We calculated the maximum atomic spin moments of 13 crystals of space group R3 with WC. The runs were done in GPAW 26.7.0. The table below collects the results. The crystal structures were relaxed beforehand with PBEsol. The mean atomic mass column requires no calculation. The formula alone determines it. These calculations do not show whether all of these crystals can be made. Some exist only on paper.

```
crystal,mean atomic mass (u),max. spin moment of an atom (μB)
FeRuBi2O6,67,3.5
ScRuBi2O6,66,0.7
ScFeBi2O6,61,3.9
TiRu2BiO6,55,0.5
In2FeRuO6,48,3.6
GaFeSb2O6,47,3.9
Sc2TiBiO6,44,0.2
Ti3InO6,35,0.7
TiGa3O6,35,0.7
NaLiMn2Cl6,35,4.4
TiAlGa2O6,31,0.7
Al2FeRuO6,31,3.3
ScTi2FeO6,29,3.3
```

We find no clear trend between the maximum atomic spin moment and the mean atomic mass. The 6 crystals that contain iron have a mean maximum atomic spin moment of 3.6 μB. The remaining crystals average 1.1 μB. NaLiMn2Cl6 has the largest maximum atomic spin moment in the table, at 4.4 μB. Sc2TiBiO6 has the smallest, at 0.2 μB.